This table holds the volume per atom, density of states near the Fermi level and density of 9 crystals of space group P2/m. All values were computed in GPAW at the PBE+D3(BJ) level.

| crystal | volume per atom (Å³) | DOS within 0.2 eV of the Fermi level (states/eV per atom) | density (g/cm³) |
|---|---|---|---|
| TaPtTe4 | 25.8 | 0.6 | 9.5 |
| NbPtTe4 | 25.5 | 0.6 | 8.7 |
| VPtTe4 | 24.6 | 0.6 | 8.5 |
| PtSnTe4 | 26.8 | 0.4 | 8.5 |
| NiSbTe4 | 25.7 | 0.6 | 7.4 |
| ZrHfTe2Se2 | 26.4 | 0.2 | 7.2 |
| PdPtS4 | 16.8 | 0.2 | 7.1 |
| WMoS4 | 17.0 | 0.3 | 6.6 |
| VBiS4 | 20.2 | 0.4 | 5.3 |

Crystals with a higher density of states near the Fermi level mostly have a higher density as well, though not in every case. This does not hold for VBiS4 against ZrHfTe2Se2. With 0.4 states/eV per atom its density of states near the Fermi level is higher than the 0.2 states/eV per atom of ZrHfTe2Se2, but its density is lower: 5.3 g/cm³ compared with 7.2 g/cm³. Of the crystals in the table, TaPtTe4 has the highest density, 9.5 g/cm³, and VBiS4 the lowest, 5.3 g/cm³. Replacing one element by the next heavier one of its group raises the density each time: VPtTe4 8.5 g/cm³, NbPtTe4 8.7 g/cm³, TaPtTe4 9.5 g/cm³. The 3 crystals that contain sulfur have a mean density of 6.3 g/cm³, the others one of 8.3 g/cm³.